The density and volume per atom shown in the table for 13 crystals of two elements are not measured but computed, using BLYP+D3(BJ) as implemented in the unnamed plane-wave code. Mean atomic mass is included for comparison, but it comes from the formula and not from the calculations.

| crystal | structure | density (g/cm³) | mean atomic mass (u) | volume per atom (Å³) |
|---|---|---|---|---|
| HgTe | P3_221 | 8.9 | 164 | 30.5 |
| Bi2Se3 | R-3m | 7.7 | 131 | 28.2 |
| Ag3Au | Cu3Au type | 12.6 | 130 | 17.2 |
| NaBi | P4/mmm | 7.4 | 116 | 26.1 |
| Cu3Au | Cu3Au type | 12.6 | 97 | 12.8 |
| GaSb | I-4m2 | 6.7 | 96 | 23.7 |
| BaS | rock salt | 4.3 | 85 | 32.4 |
| MoS2 | P-3m1 | 5.2 | 53 | 17.0 |
| ZnS | wurtzite | 4.1 | 49 | 19.6 |
| ZnS | P6_3mc | 4.1 | 49 | 19.5 |
| Ti3Si | Fm-3m | 5.0 | 43 | 14.2 |
| GaN | WC type | 6.8 | 42 | 10.2 |
| BN | Fmm2 | 2.3 | 12 | 8.8 |

BaS stands out with a volume per atom of 32.4 Å³, the largest in the table, while the volume per atom of BN, at 8.8 Å³, is the smallest. Crystals with a higher mean atomic mass tend to have a larger volume per atom as well, although this is a tendency rather than a strict rule.

Cu3Au and ZnS (wurtzite) run against this tendency. Cu3Au has the higher mean atomic mass (97 u against 49 u), while its volume per atom of 12.8 Å³ is smaller than the 19.6 Å³ of ZnS (wurtzite). Bi2Se3 and Ag3Au have nearly the same mean atomic mass, 131 u and 130 u, yet their volume per atom differs clearly, at 28.2 Å³ and 17.2 Å³ respectively.